**Calculated values of formation energy and band gap for crystals that contain gallium**

The formation energy and band gap of 15 crystals that contain gallium were computed at the HSE06 level with VASP 6.6.1. The table below gives the results. Mean atomic masses were taken from the chemical formulas, not from the calculations.

| crystal | structure | formation energy (eV/atom) | band gap (eV) | mean atomic mass (u) |
|---|---|---|---|---|
| Al5Ga2InSb4As4 | P1 | -0.202 | 0.672 | 73.49 |
| Al5Ga3Sb4As4 | Cm | -0.214 | 0.747 | 70.68 |
| GaAuHg2Te4 | I-4 | -0.295 | 0.000 | 147.28 |
| Ga4Si2SeS | I-4 | -0.310 | 1.918 | 55.76 |
| GaAuTe2 | I-42d | -0.326 | 0.267 | 130.47 |
| Ga2Cu2Te3S | Pc | -0.464 | 1.034 | 85.17 |
| Ga4Te5Se | P1 | -0.465 | 1.570 | 99.59 |
| Al2Ga3As5 | Imm2 | -0.538 | 1.891 | 63.77 |
| AlGaAg2S4 | P3m1 | -0.636 | 1.963 | 55.09 |
| GaHO2 | R-3m | -0.643 | 2.526 | 25.68 |
| Ga2TeSeS | Cc | -0.653 | 2.804 | 75.62 |
| Al5Ga3P4N4 | P1 | -0.660 | 1.097 | 32.75 |
| Zn2GaAgS4 | Ama2 | -0.734 | 1.513 | 54.57 |
| Mg4GaInAg2S8 | Amm2 | -1.068 | 3.101 | 47.12 |
| Al2GaInCu4O8 | C2/m | -1.739 | 2.754 | 38.79 |

Al5Ga2InSb4As4 had the highest formation energy, at -0.202 eV/atom, and Al2GaInCu4O8 the lowest, at -1.739 eV/atom. In general, the band gap was smaller where the formation energy was higher. Against this, Ga4Si2SeS had a higher formation energy than Al5Ga3P4N4 (-0.310 eV/atom and -0.660 eV/atom), while its band gap was larger (1.918 eV and 1.097 eV).